For 11 crystals that contain gold, the volume per atom and density were calculated with EAM in LAMMPS and are given below. No calculation is involved in the mean atomic mass. It is fixed by the formula.

| crystal | structure | volume per atom (Å³) | mean atomic mass (u) | density (g/cm³) |
|---|---|---|---|---|
| Mg3Au | P6_3/mmc | 20.57 | 67 | 5.447 |
| Cu3Au | P6_3/mmc | 13.19 | 97 | 12.197 |
| Ni2AuPd | Pmm2 | 13.75 | 105 | 12.705 |
| AlCuAu2 | I-4m2 | 15.69 | 121 | 12.819 |
| AgAu2Pd2Pt | Amm2 | 15.81 | 152 | 15.924 |
| AgAu | P3m1 | 16.99 | 152 | 14.893 |
| AgAu | WC type | 16.85 | 152 | 15.025 |
| NiAu3 | C2/m | 15.69 | 162 | 17.184 |
| Au5Pd3 | P4mm | 16.13 | 163 | 16.778 |
| AuPt3 | C2/c | 16.17 | 196 | 20.085 |
| AuPt3 | I4/mmm | 15.46 | 196 | 21.008 |

Crystals with a higher mean atomic mass tend to have a higher density as well. Au5Pd3 and NiAu3 do not follow this: Au5Pd3 has the higher mean atomic mass (163 u against 162 u), but its density is lower (16.778 g/cm³ against 17.184 g/cm³). Mean atomic mass in u, divided by volume per atom in Å³, times 1.6605, gives the density in g/cm³. Splitting the table into the 3 crystals that contain platinum and the rest gives mean densities of 19.006 g/cm³ and 13.381 g/cm³. The highest density belongs to AuPt3 (I4/mmm) and the lowest density to Mg3Au.